**Computed formation energy, longitudinal speed of sound, Young's modulus and Debye temperature in crystals of three elements**

Below are 16 crystals of three elements. Their formation energy, longitudinal speed of sound, Young's modulus and Debye temperature come from PET-OMat-S calculations run in UPET.

<table>
<tr><th>crystal</th><th>formation energy (eV/atom)</th><th>longitudinal speed of sound (km/s)</th><th>Young's modulus (GPa)</th><th>elastic Debye temperature (K)</th></tr>
<tr><td>TiCrC2 (P4/mmm)</td><td>-0.33</td><td>8.739</td><td>367</td><td>818</td></tr>
<tr><td>Li4GaH4 (I4/m)</td><td>-0.24</td><td>6.459</td><td>77</td><td>647</td></tr>
<tr><td>W2MoSi6 (I4/mmm)</td><td>-0.38</td><td>7.062</td><td>386</td><td>597</td></tr>
<tr><td>ZnCr3N (Pm-3m)</td><td>-0.18</td><td>6.143</td><td>206</td><td>506</td></tr>
<tr><td>Hf3CN2 (Cmcm)</td><td>-1.59</td><td>5.912</td><td>399</td><td>503</td></tr>
<tr><td>Mn2CoNi (Pmm2)</td><td>0.05</td><td>5.466</td><td>235</td><td>494</td></tr>
<tr><td>TaNbC2 (Pmm2)</td><td>-0.19</td><td>6.204</td><td>275</td><td>460</td></tr>
<tr><td>Co9RhIr2 (P-62m)</td><td>0.04</td><td>5.398</td><td>274</td><td>439</td></tr>
<tr><td>FeCoNi (Pmc2_1)</td><td>0.02</td><td>4.959</td><td>167</td><td>409</td></tr>
<tr><td>RuWN2 (Cc)</td><td>0.08</td><td>5.164</td><td>219</td><td>394</td></tr>
<tr><td>Ni3PtAs8 (R-3)</td><td>-0.29</td><td>4.851</td><td>139</td><td>336</td></tr>
<tr><td>Al2SbAs (Pca2_1)</td><td>-0.30</td><td>5.072</td><td>82</td><td>319</td></tr>
<tr><td>TiAl2Ag (Heusler)</td><td>-0.09</td><td>5.090</td><td>81</td><td>313</td></tr>
<tr><td>Ru3Te5Se (Cm)</td><td>-0.23</td><td>4.339</td><td>117</td><td>276</td></tr>
<tr><td>AlAgS2 (P3m1)</td><td>-0.69</td><td>4.531</td><td>31</td><td>201</td></tr>
<tr><td>Mn3CdTe4 (P-43m)</td><td>-0.19</td><td>3.294</td><td>33</td><td>165</td></tr>
</table>

Of the crystals in the table, RuWN2 has the highest formation energy, 0.08 eV/atom, and Hf3CN2 the lowest, -1.59 eV/atom. Knowing the formation energy of a crystal in this set says little about its longitudinal speed of sound. Split by whether they contain carbon, the crystals give mean formation energies of -0.70 eV/atom (the 3 that do) and -0.18 eV/atom (the rest).